### Calculated distance to the site's neighbours, maximum gap near the Fermi level and change in volume per atom of point defects in crystals that contain silicon

Calculations with PBEsol in GPAW were carried out for 8 point defects in crystals that contain silicon, and the resulting distance to the site's neighbours, maximum gap near the Fermi level and change in volume per atom are tabulated below.

| crystal | crystal structure | defect | mean distance to neighbours (Å) | max. gap near the Fermi level (eV) | change in volume (%) |
|---|---|---|---|---|---|
| Si3Ge | R3m | C-doped, +1.5% biaxial strain in the (0001) plane, cell of 28 atoms | 2.01 | 0.300 | -2.44 |
| CdCu2SiSe4 | I-4 | In-doped, cell of 32 atoms | 2.65 | 0.212 | 1.11 |
| Si5Ge3 | Pmm2 | Sb-doped, cell of 32 atoms | 2.59 | 0.328 | 1.09 |
| Si11Ge5 | Pm | Sb-doped, cell of 32 atoms | 2.58 | 0.348 | 1.07 |
| SiC | P6_3mc | 12.5% Al | 2.00 | 0.767 | 2.02 |
| Si4SnC5 | P3m1 | Al-doped, cell of 40 atoms | 2.00 | 1.159 | 0.47 |
| Si2Ge | P3m1 | Ga-doped, cell of 24 atoms | 2.43 | 0.275 | 0.61 |
| Si | diamond | 3.12% Al | 2.43 | 0.392 | 0.77 |

Crystals with a larger maximum gap near the Fermi level are generally found to have a smaller distance to the site's neighbours, although the trend is not followed in every case. An exception to this is found in Sb-doped Si5Ge3 and Ga-doped Si2Ge. The maximum gap near the Fermi level of Sb-doped Si5Ge3 is larger (0.328 eV against 0.275 eV), yet its distance to the site's neighbours is larger, at 2.59 Å compared with 2.43 Å.